### Crystals of space group P2/m that contain oxygen compared by band gaps

This table gives the band gaps of 19 crystals of space group P2/m that contain oxygen. The figures were calculated, using PBE within CP2K 2026.2. Unlike the other columns, the mean atomic mass is fixed by the formula and was not computed.

```json
[
  {"crystal": "ZnCoPt2O4", "mean atomic mass (u)": 72, "band gap (eV)": 0.00},
  {"crystal": "TlCu7O4", "mean atomic mass (u)": 59, "band gap (eV)": 0.51},
  {"crystal": "Y4SbClO4", "mean atomic mass (u)": 58, "band gap (eV)": 0.00},
  {"crystal": "SrZrNbPbO6", "mean atomic mass (u)": 57, "band gap (eV)": 0.00},
  {"crystal": "Y4AsClO4", "mean atomic mass (u)": 53, "band gap (eV)": 0.94},
  {"crystal": "ReWMoO9", "mean atomic mass (u)": 51, "band gap (eV)": 0.00},
  {"crystal": "Y4PClO4", "mean atomic mass (u)": 49, "band gap (eV)": 1.34},
  {"crystal": "WGe2SnO8", "mean atomic mass (u)": 48, "band gap (eV)": 0.00},
  {"crystal": "GaInSnO5", "mean atomic mass (u)": 48, "band gap (eV)": 1.20},
  {"crystal": "HfGe2SnO8", "mean atomic mass (u)": 48, "band gap (eV)": 0.96},
  {"crystal": "SiSn3O8", "mean atomic mass (u)": 43, "band gap (eV)": 0.94},
  {"crystal": "ZrHfTi2O8", "mean atomic mass (u)": 41, "band gap (eV)": 1.53},
  {"crystal": "WMoSO9", "mean atomic mass (u)": 38, "band gap (eV)": 0.00},
  {"crystal": "Li2GaInO4", "mean atomic mass (u)": 33, "band gap (eV)": 2.56},
  {"crystal": "Si2GeSnO8", "mean atomic mass (u)": 31, "band gap (eV)": 1.98},
  {"crystal": "Na2TiNiO4", "mean atomic mass (u)": 27, "band gap (eV)": 1.03},
  {"crystal": "NaLiCo2O4", "mean atomic mass (u)": 26, "band gap (eV)": 0.83},
  {"crystal": "Si3GeO8", "mean atomic mass (u)": 24, "band gap (eV)": 3.25},
  {"crystal": "SrCaLi8B4O12", "mean atomic mass (u)": 16, "band gap (eV)": 4.59}
]
```

The band gap and the mean atomic mass tend to move in opposite directions: a larger band gap mostly goes with a lower mean atomic mass. The trend does not hold for Y4AsClO4 and WMoSO9. Although the band gap of Y4AsClO4 is larger (0.94 eV against 0.00 eV), its mean atomic mass of 53 u is higher than the 38 u of WMoSO9.

Y4PClO4 also departs from the pattern when set against NaLiCo2O4: its band gap is larger (1.34 eV against 0.83 eV), yet its mean atomic mass is higher (49 u against 26 u). Down the group, the band gap falls steadily: Y4PClO4 1.34 eV, Y4AsClO4 0.94 eV, Y4SbClO4 0.00 eV.

Keep in mind that PBE usually underestimates band gaps compared with measurement.